**Calculated values of change in volume per atom, distance to the site's neighbours and substitution energy for niobium-doped crystals**

Calculations with r2SCAN+D3(BJ) in GPAW were carried out for 7 niobium-doped crystals. The resulting change in volume per atom, distance to the site's neighbours and substitution energy are summarized in the table.

```
crystal     crystal structure                      defect  change in volume (%)  mean distance to neighbours (Å)  substitution energy (eV)
PtSnSe2S2                P3m1  Nb-doped, cell of 24 atoms                  -0.8                           2.5492                      -1.4
ZrHfTa2Te8               P2/m  Nb-doped, cell of 24 atoms                  -0.1                           2.8201                      -0.3
HfTiS4                  P-3m1  Nb-doped, cell of 24 atoms                   0.2                           2.4803                       1.1
WS2                  P6_3/mmc  Nb-doped, cell of 24 atoms                   0.3                           2.4354                      -0.8
Mo2TeS3                  P3m1  Nb-doped, cell of 24 atoms                   0.3                           2.4555                      -1.2
WMoTe2Se2                P3m1  Nb-doped, cell of 24 atoms                   0.5                           2.6582                      -1.2
W2TeSeS2                 P3m1  Nb-doped, cell of 24 atoms                   0.7                           2.5862                      -1.1
```

- The largest distance to the site's neighbours in the table is found for Nb-doped ZrHfTa2Te8 (2.8201 Å), and the smallest distance to the site's neighbours for Nb-doped WS2 (2.4354 Å).
- A clear correlation between distance to the site's neighbours and change in volume per atom is not found in the present data.
- The 4 crystals that contain tellurium have a mean distance to the site's neighbours of 2.6300 Å, compared with 2.4883 Å for the remaining crystals.

Only neutral defects are considered, with energies referred to the pure elements as the source and sink of atoms.